The table lists the volume per atom, density and formation energy of 15 crystals that contain silicon, calculated with r2SCAN in the unnamed code. The mean atomic mass is not a result of the calculations but follows from the formula.

```
crystal     structure  volume per atom (Å³)  density (g/cm³)  mean atomic mass (u)  formation energy (eV/atom)
Pt4SiGe5         Imm2                21.753             8.94                   117                        0.00
LaRuSi3          I4mm                18.120             5.94                    65                       -0.73
LaRhSi3          I4mm                18.012             6.01                    65                       -0.87
ZrSi             Cmcm                17.618             5.62                    60                       -0.99
Sc2V2SiGe        P4mm                16.794             4.82                    49                       -0.70
PdSi4            Ccce                15.252             4.76                    44                        0.12
HfTaW2Si4          Pm                15.073            11.56                   105                       -0.27
Ti2V2SiGe        P4mm                14.659             5.63                    50                       -0.68
HfVW2Si4           Pm                14.643            10.06                    89                       -0.25
Si6GeSnC4          Cm                13.692             4.12                    34                        0.26
Co2PdSi6        P-3m1                13.525             5.36                    44                       -0.34
Co2NiRuSi8       Cmmm                13.176             5.28                    42                       -0.38
V5Si             Cmmm                13.018             6.01                    47                       -0.28
Ti3SiC2      P6_3/mmc                12.006             4.51                    33                       -0.97
Co4SiGe3           R3                11.628             8.60                    60                       -0.13
```

The formation energy of Si6GeSnC4, 0.26 eV/atom, is the highest in the table, and that of ZrSi, -0.99 eV/atom, is the lowest. Across these crystals, the formation energy gives no clear indication of the volume per atom.